### Calculated degree of spin polarisation near the Fermi level, density of states near the Fermi level and net spin moment per atom of crystals that contain cobalt

Calculated degree of spin polarisation near the Fermi level, density of states near the Fermi level and net spin moment per atom are tabulated for 10 crystals that contain cobalt. Calculations were done with PBEsol in GPAW. Relaxation of the structures was done earlier, with PBE, a different method. The mean atomic mass is given by the chemical formula alone and was not calculated.

| crystal | mean atomic mass (u) | degree of spin polarisation (%) | DOS within 0.2 eV of the Fermi level (states/eV per atom) | net moment per atom (μB) |
|---|---|---|---|---|
| Co4N (P-43m) | 49.9 | 31.65 | 1.2 | 0.8 |
| Ti4CoNiCu2 (P4mm) | 54.5 | 17.93 | 0.9 | 0.1 |
| TiCoCu2 (Pmmm) | 58.5 | 19.93 | 0.6 | 0.1 |
| Co7Ru (Cmm2) | 64.2 | 12.89 | 1.2 | 1.3 |
| CoAgW2 (Pmmm) | 133.6 | 18.10 | 1.0 | 0.1 |
| FeCoSiGe (P4mm) | 53.9 | 14.18 | 0.6 | 0.1 |
| CoAg (Cmmm) | 83.4 | 74.87 | 1.2 | 0.9 |
| LaCo5 (P6/mmm) | 72.3 | 80.07 | 1.7 | 1.2 |
| Co3NiCu2 (Cm) | 60.4 | 66.34 | 1.0 | 0.9 |
| Ti2Nb2Co5Ni (P4/mmm) | 63.5 | 7.51 | 1.1 | 0.4 |

A higher density of states near the Fermi level mostly goes with a larger net spin moment per atom here. Against this trend, the net spin moment per atom of Co4N (0.8 μB) is smaller than that of Co3NiCu2 (0.9 μB), even though the density of states near the Fermi level of Co4N (1.2 states/eV per atom) is higher than that of Co3NiCu2 (1.0 states/eV per atom).